Results for crystals of space group F-43m: density and mean nearest-neighbour distance

For 9 crystals of space group F-43m, the table lists density and mean nearest-neighbour distance. These are calculated values, obtained with PET-OMat-S in UPET. The mean atomic masses come straight from the chemical formulae rather than from the calculations.

```
crystal     density (g/cm³)  mean atomic mass (u)  mean nearest-neighbour distance (Å)
MnNiGeSn                7.7                 76.24                               2.7794
Mg4SiPbO8               4.9                 32.89                               1.9118
BaCaCoWO6               6.5                 51.62                               2.1444
VFeCoGe                 8.3                 59.59                               2.4897
Mn4GeS8                 4.3                 42.22                               2.2427
NaSrLaWO6               5.6                 52.94                               2.2069
SrCaHfRuO6              6.4                 50.33                               2.1559
AlNiRuW                11.3                 92.65                               2.6047
MgSc4CdSe8              4.4                 67.74                               2.6529
```

There is a general tendency for the mean atomic mass to be higher where the mean nearest-neighbour distance is larger. Take Mn4GeS8 and BaCaCoWO6, which do not fit: the mean nearest-neighbour distance of Mn4GeS8 is larger (2.2427 Å, against 2.1444 Å for BaCaCoWO6), whilst its mean atomic mass is lower (42.22 u, against 51.62 u). The mean nearest-neighbour distance is largest for MnNiGeSn, at 2.7794 Å, and smallest for Mg4SiPbO8, at 1.9118 Å.